Summary of ionisation energy, band gap and electron affinity for films that contain gallium

Listed here are 6 films that contain gallium with their ionisation energy, band gap and electron affinity, all calculated at the PBEsol level using GPAW. The geometries used here come from an earlier relaxation with HSE06.

```
crystal          crystal structure    film  ionisation energy (eV)  band gap (eV)  electron affinity (eV)
ScGaN2(10-10)                 R-3m   3.6 Å                     4.4            0.9                    3.52
GaCdSbSe(11-20)                R3m  19.4 Å                     4.9            0.7                    4.22
Ga2In2Te5S(010)                 Cm   8.3 Å                     5.1            1.3                    3.84
Al4GaAsP4(010)                  Cm   5.8 Å                     5.4            0.4                    5.05
TaGaO4(010)                   P2/c  16.7 Å                     7.5            3.1                    4.45
GaHO2(010)                    Pnma   4.5 Å                     8.3            2.9                    5.40
```

In most cases a crystal with a higher ionisation energy also has a larger electron affinity. One exception is Ga2In2Te5S(010), whose ionisation energy of 5.1 eV is higher than the 4.9 eV of GaCdSbSe(11-20), whilst its electron affinity, 3.84 eV, is smaller than 4.22 eV.